The table lists the density, Debye temperature and Young's modulus of 20 crystals of space group Pc. All values were calculated with SevenNet-0 in SevenNet 0.13.0.

<table>
<tr><th>crystal</th><th>density (g/cm³)</th><th>elastic Debye temperature (K)</th><th>Young's modulus (GPa)</th></tr>
<tr><td>TaNbN2</td><td>11.4</td><td>537.2</td><td>382.7</td></tr>
<tr><td>Al3InO6</td><td>5.1</td><td>687.2</td><td>252.5</td></tr>
<tr><td>Zn2SiGeN4</td><td>5.4</td><td>614.4</td><td>235.9</td></tr>
<tr><td>HfGeO4</td><td>8.1</td><td>476.8</td><td>212.3</td></tr>
<tr><td>Mg2SiGeN4</td><td>3.7</td><td>694.7</td><td>212.0</td></tr>
<tr><td>ScTaO4</td><td>7.2</td><td>485.4</td><td>195.0</td></tr>
<tr><td>HfNbO4</td><td>8.3</td><td>443.1</td><td>193.9</td></tr>
<tr><td>Mg2SiSnN4</td><td>4.2</td><td>597.8</td><td>186.8</td></tr>
<tr><td>Cd2SiGeN4</td><td>6.2</td><td>474.9</td><td>179.8</td></tr>
<tr><td>LuTaO4</td><td>9.4</td><td>354.6</td><td>149.4</td></tr>
<tr><td>HfCd2SiN4</td><td>7.2</td><td>361.5</td><td>130.9</td></tr>
<tr><td>HfWO4</td><td>10.0</td><td>295.6</td><td>110.7</td></tr>
<tr><td>Li2Ga2SO3</td><td>3.7</td><td>402.1</td><td>77.0</td></tr>
<tr><td>HfTiSe4</td><td>6.5</td><td>217.4</td><td>59.8</td></tr>
<tr><td>Li2Ga2S3O</td><td>3.1</td><td>333.4</td><td>54.2</td></tr>
<tr><td>SnSiO4</td><td>3.2</td><td>281.0</td><td>38.3</td></tr>
<tr><td>Li2MgSnSe2S2</td><td>3.2</td><td>227.9</td><td>33.3</td></tr>
<tr><td>In4Sb2AsP</td><td>5.2</td><td>160.0</td><td>32.7</td></tr>
<tr><td>Li2MgSnSe3S</td><td>3.5</td><td>210.0</td><td>31.4</td></tr>
<tr><td>Li2MgSnSe4</td><td>3.7</td><td>187.2</td><td>27.5</td></tr>
</table>

The Young's modulus of TaNbN2 is the highest in this set, at 382.7 GPa. At the other end, Li2MgSnSe4 has a Young's modulus of 27.5 GPa. Sorting by Debye temperature roughly sorts the crystals by Young's modulus as well. Where the Debye temperature is higher, the Young's modulus is usually higher. Compare Mg2SiGeN4 with TaNbN2. The Debye temperature is 694.7 K for Mg2SiGeN4 and 537.2 K for TaNbN2. The Young's modulus, however, is 212.0 GPa for Mg2SiGeN4 and 382.7 GPa for TaNbN2, so that of Mg2SiGeN4 is lower.